### Computed formation energy and band gap for a set of crystals of space group Cmcm

What follows is a table of formation energy and band gap for 13 crystals of space group Cmcm, computed with VASP at the PBE+D3(BJ) level. The mean atomic mass is included for reference and comes from the formula, not from the calculations.

```json
[
  {"crystal": "NaNbSe2O7", "mean atomic mass (u)": 35, "formation energy (eV/atom)": -1.626, "band gap (eV)": 2.5},
  {"crystal": "Li2AuF5", "mean atomic mass (u)": 38, "formation energy (eV/atom)": -1.954, "band gap (eV)": 1.2},
  {"crystal": "NbCuSe2O7", "mean atomic mass (u)": 39, "formation energy (eV/atom)": -1.267, "band gap (eV)": 0.3},
  {"crystal": "ZrP5", "mean atomic mass (u)": 41, "formation energy (eV/atom)": -0.487, "band gap (eV)": 0.0},
  {"crystal": "NbAgSe2O7", "mean atomic mass (u)": 43, "formation energy (eV/atom)": -1.316, "band gap (eV)": 1.5},
  {"crystal": "Nb2NiS5", "mean atomic mass (u)": 51, "formation energy (eV/atom)": -0.990, "band gap (eV)": 0.0},
  {"crystal": "NbAuSe2O7", "mean atomic mass (u)": 51, "formation energy (eV/atom)": -1.182, "band gap (eV)": 0.6},
  {"crystal": "WMo3S8", "mean atomic mass (u)": 61, "formation energy (eV/atom)": -0.994, "band gap (eV)": 0.8},
  {"crystal": "NaPBr4", "mean atomic mass (u)": 62, "formation energy (eV/atom)": -0.779, "band gap (eV)": 1.5},
  {"crystal": "AuO2", "mean atomic mass (u)": 76, "formation energy (eV/atom)": 0.219, "band gap (eV)": 0.0},
  {"crystal": "LiHf2CuSe5", "mean atomic mass (u)": 91, "formation energy (eV/atom)": -1.135, "band gap (eV)": 0.3},
  {"crystal": "LaTe3", "mean atomic mass (u)": 130, "formation energy (eV/atom)": -1.112, "band gap (eV)": 0.0},
  {"crystal": "HfTe5", "mean atomic mass (u)": 136, "formation energy (eV/atom)": -0.417, "band gap (eV)": 0.0}
]
```

A higher formation energy mostly goes together with a smaller band gap in this set, with some exceptions. An example that runs the other way is NaPBr4, whose formation energy of -0.779 eV/atom is higher than the -1.267 eV/atom of NbCuSe2O7, while its band gap, 1.5 eV, is larger than the 0.3 eV found for NbCuSe2O7. The formation energy follows no single direction through the series NbCuSe2O7 -1.267 eV/atom, NbAgSe2O7 -1.316 eV/atom, NbAuSe2O7 -1.182 eV/atom, in which only one element changes, going down its group. Of all entries, AuO2 has the highest formation energy, at 0.219 eV/atom, while Li2AuF5 has the lowest formation energy, at -1.954 eV/atom. For the 5 crystals that contain selenium, the mean formation energy comes to -1.305 eV/atom, against -0.814 eV/atom for the other entries.